The density of states near the Fermi level, outward shift of the neighbours and defect formation energy shown here were calculated for 13 copper vacancies with VASP 6.6.1 at the PBEsol level.

\begin{tabular}{lrrrrr}
\hline
crystal & crystal structure & defect & DOS within 0.4 eV of the Fermi level (states/eV per atom) & mean outward shift of neighbours (Å) & defect formation energy (eV) \\
\hline
SrCuSb & P6\_3/mmc & Cu vacancy, cell of 23 atoms & 0.15 & 0.0 & 0.278 \\
MgCuSb & I-4m2 & Cu vacancy, −1.5\% biaxial strain in the (001) plane, cell of 23 atoms & 0.17 & -0.1 & 0.082 \\
Al4NiCu3 & Pmmm & Cu vacancy (14-fold site), cell of 31 atoms & 0.22 & 0.0 & 0.293 \\
CuAu3 & Cu3Au type & Cu vacancy, cell of 31 atoms & 0.28 & 0.0 & 0.336 \\
MgCu4Sn & F-43m & Cu vacancy, cell of 23 atoms & 0.29 & 0.0 & 1.185 \\
Cu6AsP & P4/mmm & Cu vacancy (next to 8 Cu and 4 P), cell of 31 atoms & 0.32 & -0.1 & 0.371 \\
Al2Cu & Cmmm & Cu vacancy, cell of 35 atoms & 0.36 & 0.0 & 0.822 \\
Mg3CdCu8 & P-4m2 & Cu vacancy (site 1 of 2), cell of 23 atoms & 0.37 & 0.0 & 1.114 \\
Al4Cu & Immm & Cu vacancy, cell of 34 atoms & 0.41 & 0.0 & 0.776 \\
TiAl8Cu2Rh & P422 & Cu vacancy (site 1 of 2), cell of 23 atoms & 0.51 & -0.1 & 1.566 \\
CoCuAg2 & Cm & Cu vacancy (next to 5 Ag, 2 Co and 5 Cu), cell of 23 atoms & 0.95 & 0.0 & 1.123 \\
Ti2CuW2 & Cm & Cu vacancy, cell of 24 atoms & 0.98 & 0.0 & 1.762 \\
NiCu & R-3m & Cu vacancy, cell of 31 atoms & 1.26 & 0.0 & 1.480 \\
\hline
\end{tabular}

A higher density of states near the Fermi level tends to come with a higher defect formation energy. The Cu vacancy in Al4Cu and the Cu vacancy in MgCu4Sn go against this. The Cu vacancy in Al4Cu has the higher density of states near the Fermi level (0.41 states/eV per atom against 0.29 states/eV per atom), yet its defect formation energy, 0.776 eV, is lower than that of the Cu vacancy in MgCu4Sn, 1.185 eV. The density of states near the Fermi level ranges from 0.15 states/eV per atom for the Cu vacancy in SrCuSb to 1.26 states/eV per atom for the Cu vacancy in NiCu. Only neutral defects are considered, and the reference for exchanged atoms is the pure elements.